Results for films that contain tin: ionisation energy, minimum direct gap, surface energy and mean nearest-neighbour distance

For each of 8 films that contain tin, the table lists the ionisation energy, minimum direct gap, surface energy and mean nearest-neighbour distance. These are computed values, obtained with PBEsol as implemented in GPAW.

| crystal | crystal structure | film | ionisation energy (eV) | minimum direct gap (eV) | surface energy (J/m²) | mean nearest-neighbour distance (Å) |
|---|---|---|---|---|---|---|
| LuAuSn(110) | half-Heusler | 4.6 Å | 3.9 | 0.32 | 1.28 | 2.75 |
| Ge4SnTe5(010) | Cm | 6.3 Å | 4.7 | 0.40 | 0.45 | 2.70 |
| SnPbSeS(11-20) | R3m | 12.6 Å | 4.7 | 1.28 | 0.29 | 2.70 |
| Sn3Te2Se(10-10) | P-3m1 | 7.6 Å | 4.9 | 0.55 | 0.37 | 2.87 |
| Na2ZnSnO4(010) | C2/m | 6.3 Å | 5.1 | 1.43 | 1.24 | 2.08 |
| MgSnN2(11-20) | R3m | 6.8 Å | 5.1 | 0.43 | 1.43 | 2.00 |
| Na4SnS4(001) | P-42_1c | 3.5 Å | 5.6 | 2.26 | 0.34 | 2.56 |
| CdSnO3(001) | Pnma | 11.0 Å | 6.7 | 0.87 | 1.24 | 2.09 |

The largest mean nearest-neighbour distance in the table belongs to Sn3Te2Se(10-10), at 2.87 Å. The smallest belongs to MgSnN2(11-20), at 2.00 Å. As a rule, the ionisation energy is lower where the mean nearest-neighbour distance is larger, though the rule is not strict. The tendency does not hold for CdSnO3(001) and MgSnN2(11-20). With 2.09 Å against 2.00 Å, CdSnO3(001) has the larger mean nearest-neighbour distance, but with 6.7 eV against 5.1 eV, its ionisation energy is higher. With a mean nearest-neighbour distance of 2.08 Å for Na2ZnSnO4(010) and 2.09 Å for CdSnO3(001), the two are almost equal in mean nearest-neighbour distance. Their ionisation energy, however, differs clearly: 5.1 eV against 6.7 eV.